## Data on point defects in crystals that contain silver: change in volume per atom and density of states near the Fermi level

Each of the 11 point defects in crystals that contain silver below appears with its change in volume per atom and density of states near the Fermi level, computed with r2SCAN in VASP 6.6.1.

```
crystal   crystal structure                      defect  change in volume (%)  DOS within 0.4 eV of the Fermi level (states/eV per atom)
AlAg4                  R-3m                      25% In                 8.967                                                       0.28
RbIn6Ag4              P-6m2                      25% Hg                 3.648                                                       0.33
Na3In2Ag              Fd-3m  Mg-doped, cell of 24 atoms                 2.261                                                       0.33
Ag3Sb                  Pmm2                    16.7% Mg                 1.427                                                       0.28
ScAg              CsCl type  Zr-doped, cell of 32 atoms                 0.136                                                       0.87
Al4Ag3               I4/mmm                    6.67% Au                 0.078                                                       0.29
AgPt                   R-3m                    6.25% Li                -0.810                                                       0.44
SrAg2                  Imma                      25% La                -1.031                                                       0.49
Ta2Al5Ag             P4/mmm  Cu-doped, cell of 32 atoms                -1.228                                                       0.49
AgO                P4_2/mmc                       25% N                -2.049                                                       0.40
Ag5Pb2O6              P-31m  Al-doped, cell of 26 atoms                -6.596                                                       0.07
```

For change in volume per atom, the extremes are AlAg4 with 25% In with 8.967 % and Al-doped Ag5Pb2O6 with -6.596 %. In this set of crystals, the change in volume per atom does not follow the density of states near the Fermi level in any clear way.